### Elastic constant C11 and maximum zone-centre phonon frequency without LO shift of crystals that contain aluminium

For 8 crystals that contain aluminium, elastic constant C11 and maximum zone-centre phonon frequency without LO shift were calculated with PET-OMAD-S, using UPET 0.3.1. The results are collected below.

| crystal | structure | C11 (GPa) | max. phonon at Γ, no LO shift (cm⁻¹) |
|---|---|---|---|
| TiAl2Ru3 | P-3m1 | 332 | 332 |
| AlInBi2 | R-3m | 72 | 182 |
| AlPt | P2_13 | 287 | 334 |
| BaAl2 | P4/nmm | 71 | 280 |
| AlRu | CsCl type | 300 | 317 |
| AlGaB2N4 | R3m | 417 | 1151 |
| Al3Cu3Ir2 | P-6m2 | 251 | 399 |
| Al2PCl | R-3m | 75 | 303 |

The highest maximum zone-centre phonon frequency without LO shift belongs to AlGaB2N4 with 1151 cm⁻¹, the lowest maximum zone-centre phonon frequency without LO shift to AlInBi2 with 182 cm⁻¹. Most crystals with a higher maximum zone-centre phonon frequency without LO shift also have a higher elastic constant C11, with some exceptions. Al3Cu3Ir2 and TiAl2Ru3 go against this. Al3Cu3Ir2 has the higher maximum zone-centre phonon frequency without LO shift (399 cm⁻¹ against 332 cm⁻¹), yet its elastic constant C11, 251 GPa, is lower than that of TiAl2Ru3, 332 GPa.